The table below lists the density of states near the Fermi level and work function of 9 sheets that contain tungsten, as calculated with LDA in GPAW 26.7.0. These calculations start from structures relaxed in a preceding step with PBE+D3(BJ).

| crystal | form | DOS within 0.2 eV of the Fermi level (states/eV per atom) | work function (eV) |
|---|---|---|---|
| WMoTe2S2 | single layer | 0.3 | 5.08 |
| WTe2 | 3 layers | 0.2 | 4.63 |
| NbWSe2S2 | 2 layers | 0.4 | 5.84 |
| NbWSe4 | single layer | 0.6 | 5.61 |
| TaWSe4 | 2 layers | 0.6 | 5.61 |
| ReWS4 | single layer | 0.5 | 4.58 |
| TiWSe2S2 | 2 layers | 0.5 | 5.98 |
| TaWMoS6 | single layer | 0.4 | 6.06 |
| Ta2WS6 | single layer | 0.5 | 6.13 |

Of the crystals in the table, Ta2WS6 has the largest work function, at 6.13 eV, and ReWS4 the smallest work function, at 4.58 eV. The density of states near the Fermi level gives little indication of the work function here, since the two do not follow each other in any clear way.